### Minimum direct gap, electron affinity and ionisation energy for a set of films that contain phosphorus

For each of 13 films that contain phosphorus the table gives minimum direct gap, electron affinity and ionisation energy from PBE calculations run in GPAW. All crystal structures had been relaxed with PBEsol before these calculations.

```
crystal,crystal structure,film,minimum direct gap (eV),electron affinity (eV),ionisation energy (eV)
AlGa5P6(010),Cm,5.8 Å,0.50,5.111,5.506
Hg2P3Cl(001),C2/c,11.2 Å,0.42,4.735,5.087
GaInSbP(11-20),P3m1,6.3 Å,0.67,4.602,4.880
In2SbP(11-20),R3m,6.5 Å,0.56,4.399,4.731
GaTlAsP(11-20),P3m1,10.2 Å,0.65,4.202,4.849
In2CuPS2(100),I-4m2,4.0 Å,0.85,4.157,5.005
AlGa2As2P(11-20),P3m1,7.9 Å,1.47,4.117,5.218
GaIn2AsP2(010),Imm2,18.4 Å,0.85,4.116,4.968
Ga2InP3(100),Imm2,7.9 Å,1.43,4.033,5.324
AlInP2(010),Pmc2_1,20.8 Å,1.72,3.887,5.330
Ga2In2SbAsP2(11-20),–,"8 Å, Sb at the surface",1.51,3.700,5.011
GaAlP2(11-20),R3m,3.9 Å,2.26,3.609,5.701
Li4PC2N3(110),Amm2,4.0 Å,3.31,1.615,4.913
```

Of all entries, Li4PC2N3(110) reaches the largest minimum direct gap, 3.31 eV, while Hg2P3Cl(001) has the smallest minimum direct gap, 0.42 eV. In this table, a larger minimum direct gap usually comes with a smaller electron affinity. The tendency fails for AlGa5P6(010) compared with Hg2P3Cl(001). Its minimum direct gap is larger (0.50 eV against 0.42 eV), but its electron affinity is larger (5.111 eV against 4.735 eV).